The table below lists c-axis Drude plasma energy, basal-plane product of resistivity and mean free path and density for 10 crystals of two elements, calculated with r2SCAN in the unnamed plane-wave code. Unlike the other columns, the mean atomic mass is taken from the formula rather than calculated.

\begin{tabular}{lrrrr}
\hline
crystal & mean atomic mass (u) & c-axis Drude plasma energy (eV) & basal-plane product of resistivity and mean free path (×10⁻¹⁶ Ω m²) & density (g/cm³) \\
\hline
TaAu2 (I4/mmm) & 192 & 4.412 & 13.545 & 18.41 \\
Ir3Mo (P-6m2) & 168 & 5.017 & 6.025 & 19.29 \\
In3Pt2 (P-3m1) & 147 & 4.189 & 15.823 & 12.13 \\
TaMo (P4/mmm) & 138 & 5.439 & 6.853 & 13.75 \\
Nb3W (P4/mmm) & 116 & 8.050 & 4.961 & 11.06 \\
RhRu5 (P-6m2) & 101 & 7.374 & 4.838 & 12.44 \\
V3Pd2 (I4/mmm) & 73 & 3.217 & 7.940 & 8.74 \\
TiGe (P6\_3/mmc) & 60 & 2.548 & 83.602 & 4.68 \\
TiCu (CsCl type) & 56 & 4.169 & 14.519 & 6.44 \\
Ti3C2 (P-3m1) & 34 & 2.346 & 11.837 & 4.61 \\
\hline
\end{tabular}

- On the whole, the c-axis Drude plasma energy falls as the basal-plane product of resistivity and mean free path rises: where the basal-plane product of resistivity and mean free path is larger, the c-axis Drude plasma energy is mostly lower.
- For In3Pt2 and Ti3C2 the order is different: In3Pt2 has the larger basal-plane product of resistivity and mean free path (15.823 ×10⁻¹⁶ Ω m² versus 11.837 ×10⁻¹⁶ Ω m²), while its c-axis Drude plasma energy (4.189 eV) is higher than that of Ti3C2 (2.346 eV).
- Comparing TaAu2 with V3Pd2 gives one more exception. The c-axis Drude plasma energy of TaAu2 is higher than that of V3Pd2 (4.412 eV and 3.217 eV), even though TaAu2 has the larger basal-plane product of resistivity and mean free path (13.545 ×10⁻¹⁶ Ω m² and 7.940 ×10⁻¹⁶ Ω m²).
- Averaged over the 3 crystals that contain titanium, the basal-plane product of resistivity and mean free path is 36.653 ×10⁻¹⁶ Ω m². For the rest it is 8.569 ×10⁻¹⁶ Ω m².
- The basal-plane product of resistivity and mean free path is largest for TiGe, with 83.602 ×10⁻¹⁶ Ω m², and smallest for RhRu5, with 4.838 ×10⁻¹⁶ Ω m².